UPET was used to calculate formation energy, bulk modulus and shear modulus at the PET-OMat-S level for 11 crystals that contain aluminium, and the table reports the values obtained.

```
crystal,formation energy (eV/atom),bulk modulus (GPa),shear modulus (GPa)
AlIr (CsCl type),-0.9545,229,103
NbAl (Cmmm),-0.2805,147,69
Zr4Al2CN (P-31m),-0.9322,124,85
Al5NiCu4 (C2/m),-0.2981,118,64
Al4Co3 (Cm),-0.3384,117,66
TiAl2Cu (Pmn2_1),-0.3047,111,56
AlInTlAs3 (Cm),-0.1855,50,26
Al2GaTlSb4 (P-4m2),-0.0598,41,23
Al2Ga3In3Sb8 (P3m1),-0.1103,41,22
AlGaAg2Te4 (I-4),-0.3304,41,16
AlGa2In3Sb6 (P3m1),-0.1060,40,21
```

Of all entries, Al2GaTlSb4 has the highest formation energy, -0.0598 eV/atom, and AlIr the lowest, -0.9545 eV/atom. In general, where the formation energy is higher, the bulk modulus is lower. NbAl and Al4Co3 deviate from this tendency. NbAl has the higher formation energy of the two (-0.2805 eV/atom against -0.3384 eV/atom), yet its bulk modulus is higher than that of Al4Co3 (147 GPa against 117 GPa). Al5NiCu4 and AlGaAg2Te4 also run counter to the tendency. Of the two, Al5NiCu4 has the higher formation energy (-0.2981 eV/atom versus -0.3304 eV/atom), while its bulk modulus is higher (118 GPa versus 41 GPa). Mean formation energy: -0.0920 eV/atom for the 3 crystals that contain antimony, -0.4530 eV/atom for the remaining crystals.

These results do not establish that all listed crystals can be made, and some of them exist only on paper.